Below you will find 7 sheets that contain platinum. Their ionisation energy and band gap were computed with rev-vdW-DF2 in CP2K. The geometries come from an earlier relaxation with PBE+D3(BJ).

\begin{tabular}{lrrr}
\hline
crystal & form & ionisation energy (eV) & band gap (eV) \\
\hline
HfPtS4 & 2 layers & 6.19 & 1.0 \\
PtSn2Se4S2 & single layer & 5.91 & 1.0 \\
PtSnSe4 & single layer & 5.64 & 0.9 \\
Pt3SnSe6S2 & single layer & 5.60 & 0.9 \\
Pt2SnSe6 & 2 layers & 5.47 & 0.8 \\
PtS2 & 5 layers & 5.32 & 0.3 \\
PtSe2 & 2 layers & 4.93 & 0.2 \\
\hline
\end{tabular}

If you compare pairs of crystals, the one with the higher ionisation energy mostly also has the larger band gap. The 4 crystals that contain tin have a mean band gap of 0.9 eV. For the others the mean is 0.5 eV.